Computed values for crystals of three elements: elastic constant C13, elastic constant C12 and band gap

Each row of the table is one of 7 crystals of three elements. The elastic constant C13, elastic constant C12 and band gap are given for each. The calculations used PBEsol and were run in VASP. Expect the measured band gap to be larger than the one from PBEsol. That is the usual case.

\begin{tabular}{lrrr}
\hline
crystal & C13 (GPa) & C12 (GPa) & band gap (eV) \\
\hline
SrHCl (P6\_3/mmc) & 23.74 & 24.17 & 3.427 \\
InAg2Au (P3m1) & 87.11 & 93.70 & 0.000 \\
Zr4AuP (P4/mcc) & 101.63 & 114.65 & 0.000 \\
CsMgBi (P4/nmm) & 10.03 & 5.85 & 0.552 \\
YIn5N6 (P-3m1) & 94.85 & 109.31 & 0.416 \\
K2NiCl4 (P4/mmm) & 8.93 & 4.10 & 0.556 \\
Hf3AlB8 (P6/mmm) & 116.74 & 105.24 & 0.000 \\
\hline
\end{tabular}

The band gap and the elastic constant C13 tend to move in opposite directions in this table. A crystal with a larger band gap will most often have a lower elastic constant C13. A few may break the pattern. Here is a case that breaks the rule. SrHCl has a band gap of 3.427 eV, CsMgBi one of 0.552 eV. So the band gap is larger for SrHCl. Its elastic constant C13 is 23.74 GPa, though, and that is higher than 10.03 GPa for CsMgBi.